### Calculated formation energy, density of states near the Fermi level and maximum atomic spin moment for crystals that contain oxygen

Computed values of the formation energy, density of states near the Fermi level and maximum atomic spin moment are given for 10 crystals that contain oxygen. We used PBEsol within Quantum ESPRESSO. The mean atomic mass is not a computed result. It follows directly from the chemical formula.

| crystal | structure | mean atomic mass (u) | formation energy (eV/atom) | DOS within 0.2 eV of the Fermi level (states/eV per atom) | max. spin moment of an atom (μB) |
|---|---|---|---|---|---|
| Ca2MnZnO6 | P4/mmm | 30 | −1.9330 | 0.780 | 1.61 |
| BeCu3O4 | P3m1 | 33 | −0.9612 | 0.747 | 0.28 |
| Ca2Fe2S2OF2 | I4/mmm | 34 | −2.0633 | 0.496 | 2.59 |
| CrO2 | P4_2/mnm | 28 | −1.9931 | 0.257 | 1.72 |
| RuPbO3 | Imma | 71 | −1.0313 | 0.726 | 0.54 |
| CdCu4O5 | Cm | 45 | −0.5284 | 0.921 | 0.22 |
| HfVO4 | R-3m | 49 | −2.8074 | 0.488 | 0.90 |
| Y2Mn2S3O3 | P-4m2 | 43 | −1.7576 | 0.433 | 2.82 |
| Mn2NiO3 | P-3m1 | 36 | −0.9814 | 1.037 | 3.77 |
| Ca2TiFeO6 | P4/mmm | 28 | −2.6408 | 0.255 | 2.07 |

Crystals with a higher density of states near the Fermi level tend to have a higher formation energy. The trend is not strict. The trend does not hold for Ca2MnZnO6 and RuPbO3. Ca2MnZnO6 has a density of states near the Fermi level of 0.780 states/eV per atom, which is higher than the 0.726 states/eV per atom of RuPbO3. Its formation energy of −1.9330 eV/atom is still lower than the −1.0313 eV/atom of RuPbO3. At 1.037 states/eV per atom, Mn2NiO3 shows the highest density of states near the Fermi level of the set. Ca2TiFeO6 shows the lowest, with 0.255 states/eV per atom.

Calculations of this kind do not establish that each crystal can be made. Some of these crystals exist only on paper.